**Table of crystals of space group P3m1 with density, minimum direct gap and volume per atom**

This table holds density, minimum direct gap and volume per atom of 19 crystals of space group P3m1. None of it is measured. I calculated everything with PBE in SIESTA 5.4.2. The mean atomic mass is not a calculated result. It follows from the formula.

| crystal | mean atomic mass (u) | density (g/cm³) | minimum direct gap (eV) | volume per atom (Å³) |
|---|---|---|---|---|
| LuYO3 | 62 | 7.716 | 4.1 | 13.42 |
| Al5BN6 | 19 | 3.189 | 4.1 | 9.97 |
| YScO3 | 36 | 4.795 | 3.9 | 12.60 |
| CaLiLaHf3O9 | 58 | 6.792 | 3.5 | 14.11 |
| ScBN2 | 21 | 3.367 | 2.1 | 10.33 |
| LuCuBrN | 83 | 7.337 | 2.0 | 18.81 |
| ScB3N4 | 17 | 3.577 | 1.9 | 7.74 |
| CaZnO2 | 34 | 3.793 | 1.8 | 15.04 |
| ScCuS2 | 43 | 3.850 | 1.6 | 18.61 |
| Al2GaAs2P | 51 | 3.667 | 1.2 | 22.98 |
| MgZn5Sn2Te8 | 101 | 4.852 | 1.2 | 34.42 |
| MgCd2Se3 | 81 | 4.704 | 1.1 | 28.59 |
| HgPbSeS | 130 | 6.652 | 1.0 | 32.38 |
| CaGaSnH | 57 | 4.561 | 0.7 | 20.89 |
| AlInAsP | 62 | 4.086 | 0.7 | 25.16 |
| AlIn2AsP2 | 66 | 4.210 | 0.5 | 25.86 |
| GaIn2P3 | 65 | 4.353 | 0.4 | 24.94 |
| SrGaGeH | 58 | 4.816 | 0.3 | 19.91 |
| SiGe | 50 | 3.732 | 0.2 | 22.40 |

The minimum direct gap and the volume per atom tend to move in opposite directions here. One exception: MgZn5Sn2Te8 has a larger minimum direct gap than SrGaGeH, 1.2 eV against 0.3 eV, but its volume per atom is larger, 34.42 Å³ against 19.91 Å³. A further case is HgPbSeS and SiGe. HgPbSeS has a larger minimum direct gap than SiGe (1.0 eV vs. 0.2 eV), while its volume per atom is larger (32.38 Å³ vs. 22.40 Å³). Mean minimum direct gap: 3.3 eV for the 4 crystals that contain oxygen, 1.3 eV for the rest.